For 6 crystals that contain bromine, the table gives the elastic constant C11, shear modulus, band gap and elastic constant C12. These values come from calculations with r2SCAN, carried out in VASP 6.6.1.

| crystal | structure | C11 (GPa) | shear modulus (GPa) | band gap (eV) | C12 (GPa) |
|---|---|---|---|---|---|
| CuBr | zinc blende | 57.53 | 11.6 | 0.9 | 46 |
| Mg4AsBr3Cl2 | P-62m | 47.92 | 12.1 | 2.7 | 38 |
| Mg4AsBr5 | P-62m | 40.86 | 10.1 | 2.4 | 34 |
| Cs2AgAsBr6 | Fm-3m | 45.29 | 12.0 | 1.0 | 18 |
| SrBr2 | fluorite | 63.90 | 11.1 | 4.8 | 15 |
| YBr3 | ReO3 type | 82.79 | 15.3 | 3.6 | 7 |

The band gap spans from 0.9 eV for CuBr up to 4.8 eV for SrBr2. The band gap and the elastic constant C12 tend to run against each other. Where the band gap is larger, the elastic constant C12 is mostly lower. One exception is Mg4AsBr3Cl2 compared with Cs2AgAsBr6. Although the band gap of Mg4AsBr3Cl2 is larger, at 2.7 eV against 1.0 eV, its elastic constant C12 of 38 GPa is higher than the 18 GPa of Cs2AgAsBr6.